## A table of films with (110) faces with their mean nearest-neighbour distance and surface energy

Below are 7 films with (110) faces. Their mean nearest-neighbour distance and surface energy come from PBE calculations carried out in SIESTA.

```
crystal     crystal structure    film  mean nearest-neighbour distance (Å)  surface energy (J/m²)
AlN(110)            rock salt   7.2 Å                                1.974                  3.356
Ta(110)                   bcc   7.0 Å                                2.811                  2.574
Cu(110)                   fcc   5.0 Å                                2.509                  1.953
IrO2(110)              rutile  12.6 Å                                1.970                  1.616
Na2Se(110)       antifluorite  14.5 Å                                2.921                  0.369
InTe(110)           rock salt  15.6 Å                                3.108                  0.326
SrCl2(110)           fluorite  17.1 Å                                3.000                  0.311
```

Comparing any two crystals, the one with the larger mean nearest-neighbour distance usually has the lower surface energy. Ta(110) and IrO2(110) go against this tendency: Ta(110) has the larger mean nearest-neighbour distance (2.811 Å against 1.970 Å), yet its surface energy, 2.574 J/m², is higher than that of IrO2(110), 1.616 J/m². Among these crystals, SrCl2(110) has the lowest surface energy, 0.311 J/m², while that of AlN(110) is highest, 3.356 J/m². With mean nearest-neighbour distances of 1.974 Å and 1.970 Å, AlN(110) and IrO2(110) are almost equal in this respect. Their surface energies, 3.356 J/m² and 1.616 J/m², are not.